# Table of change in volume per atom and substitution energy: point defects in crystals that contain selenium

The table lists 9 point defects in crystals that contain selenium with their change in volume per atom and substitution energy, all calculated with rVV10 in the unnamed plane-wave code.

| crystal | crystal structure | defect | change in volume (%) | substitution energy (eV) |
|---|---|---|---|---|
| ZrSn3Se8 | P2/m | In-doped, cell of 36 atoms | -0.5 | 0.160 |
| WSe2 | P6_3/mmc | Sn-doped, cell of 24 atoms | 2.0 | 2.753 |
| AlSe | P6_3mc | As-doped, cell of 48 atoms | -0.3 | 1.685 |
| Ga8Se5S3 | P3m1 | Ge-doped, cell of 48 atoms | 0.5 | 1.524 |
| SnSe2 | CdI2 type | Lu-doped, cell of 27 atoms | -0.3 | -2.580 |
| Ga3InTeSe3 | P3m1 | Sb-doped, cell of 32 atoms | 0.6 | 1.330 |
| HfSe2 | CdI2 type | Mo-doped, cell of 27 atoms | -1.8 | 3.267 |
| Ge8Se7S | Pm | I-doped, cell of 32 atoms | 1.1 | 0.563 |
| TiMoSe2S2 | P3m1 | P-doped, cell of 24 atoms | -0.4 | 2.145 |

The change in volume per atom ranges from -1.8 % for Mo-doped HfSe2 up to 2.0 % for Sn-doped WSe2. In this table the substitution energy and the change in volume per atom show no clear relation. The defects are neutral, and their energies are for atoms exchanged with the pure elements.